**Crystals that contain titanium: mean nearest-neighbour distance and maximum atomic spin moment**

The mean nearest-neighbour distance and maximum atomic spin moment below were calculated for 13 crystals that contain titanium with PBEsol, using the unnamed code.

| crystal | structure | mean nearest-neighbour distance (Å) | max. spin moment of an atom (μB) |
|---|---|---|---|
| Pr2TiCoO6 | Fm-3m | 2.04 | 2.11 |
| TiVO4 | Pmc2_1 | 1.81 | 0.70 |
| ZrTi2VN4 | C2/m | 2.07 | 0.56 |
| SrHfTi2O6 | R32 | 2.01 | 0.32 |
| NaTiSe2 | R-3m | 2.67 | 0.39 |
| TiV3O8 | P2/m | 1.90 | 0.89 |
| TiNiO3 | R-3 | 1.90 | 1.48 |
| TiMnCo4Si2 | P4/nmm | 2.42 | 3.03 |
| TiCoGe | P-62m | 2.44 | 0.14 |
| HfTi2WO8 | Cmm2 | 1.96 | 0.33 |
| TiNb2MoO8 | Cm | 1.91 | 0.46 |
| TiNiBi2Te6 | R3 | 2.75 | 0.59 |
| TiNb2VO8 | Cmm2 | 1.97 | 1.46 |

The maximum atomic spin moment ranges from 0.14 μB for TiCoGe to 3.03 μB for TiMnCo4Si2. The maximum atomic spin moment says little about the mean nearest-neighbour distance in this set of crystals.